# Calculated mean nearest-neighbour distance and band gap of crystals that contain yttrium

For 11 crystals that contain yttrium, the mean nearest-neighbour distance and band gap were calculated with PBEsol using Quantum ESPRESSO, and the results are given in the table.

| crystal | mean nearest-neighbour distance (Å) | band gap (eV) |
|---|---|---|
| LaYH2O4 (P-1) | 1.63 | 3.86 |
| YScAlN3 (I4mm) | 2.06 | 0.28 |
| LaYSc2O6 (I-42m) | 2.12 | 3.26 |
| LaY3O6 (R-3) | 2.23 | 4.10 |
| YCo2Si2 (I4/mmm) | 2.39 | 0.00 |
| YCoIr4 (Cmmm) | 2.57 | 0.00 |
| YScAl2P4 (R-3m) | 2.57 | 0.00 |
| Y3Fe2 (P6_3/m) | 2.71 | 0.00 |
| YRu2 (P6_3/mmc) | 2.74 | 0.00 |
| Y3As2P (Immm) | 2.83 | 0.00 |
| BaCaY2Mg8 (P3m1) | 3.20 | 0.00 |

The mean nearest-neighbour distance is largest for BaCaY2Mg8 (3.20 Å) and smallest for LaYH2O4 (1.63 Å). An inverse relation between mean nearest-neighbour distance and band gap is seen: the crystals with a larger mean nearest-neighbour distance mostly show a smaller band gap. An exception to this tendency is provided by LaY3O6 and YScAlN3: LaY3O6 has the larger mean nearest-neighbour distance of the two (2.23 Å against 2.06 Å), yet its band gap (4.10 eV) is larger than that of YScAlN3 (0.28 eV).